This table summarises the ionisation energy and minimum direct gap of 19 films that contain tin. Each value comes from a PBE0@PBE calculation run in GPAW 26.7.0. These calculations start from structures that had already been relaxed with PBE.

| crystal | crystal structure | film | ionisation energy (eV) | minimum direct gap (eV) |
|---|---|---|---|---|
| CdSn2O3(100) | C2/m | 9.1 Å | 5.4 | 3.08 |
| SnSiO4(110) | C222_1 | 15.8 Å | 10.0 | 5.22 |
| SnPb2SeS2(010) | Cm | 4.3 Å | 5.5 | 2.88 |
| SnS(110) | Pnma | 5.7 Å | 6.0 | 2.32 |
| SnPbTeS(11-20) | R3m | 6.6 Å | 5.0 | 1.72 |
| SnPbTeSe(11-20) | R3m | 8.9 Å | 5.3 | 1.96 |
| SnF2(001) | P4_12_12 | 10.7 Å | 6.8 | 5.09 |
| ZrSnO4(001) | I4_1/amd | 3.4 Å | 7.4 | 2.33 |
| Cs2SnI6(111) | Fm-3m | 13.9 Å | 6.8 | 1.93 |
| SnPbSe2(100) | P4/nmm | 4.3 Å | 5.5 | 2.66 |
| Tl2CdSnTe4(100) | I-42m | 13.0 Å | 6.0 | 1.97 |
| Ge2SnN4(010) | P2_1/m | 8.1 Å | 7.0 | 1.82 |
| HfSnO4(001) | P2_1/c | 5.4 Å | 8.6 | 4.79 |
| SnS2(110) | I-42d | 8.7 Å | 7.7 | 3.36 |
| HfSnS4(110) | I4_1/a | 8.8 Å | 6.9 | 2.44 |
| CsKSnCl6(110) | F-43m | 3.7 Å | 8.5 | 5.15 |
| SnO2(100) | – | 7 Å, O at the surface | 9.6 | 3.84 |
| K2Sn2SbAs(11-20) | P3m1 | 6.5 Å | 3.9 | 1.41 |
| GeSnO4(100) | Cmmm | 6.5 Å | 9.9 | 3.25 |

As a rule, though not in every case, the minimum direct gap is larger where the ionisation energy is higher. Ge2SnN4(010) and CdSn2O3(100) go against this tendency. Ge2SnN4(010) has the higher ionisation energy (7.0 eV against 5.4 eV), yet its minimum direct gap is smaller (1.82 eV against 3.08 eV). A near-identical ionisation energy, 10.0 eV for SnSiO4(110) and 9.9 eV for GeSnO4(100), does not bring a similar minimum direct gap. The values are 5.22 eV and 3.25 eV.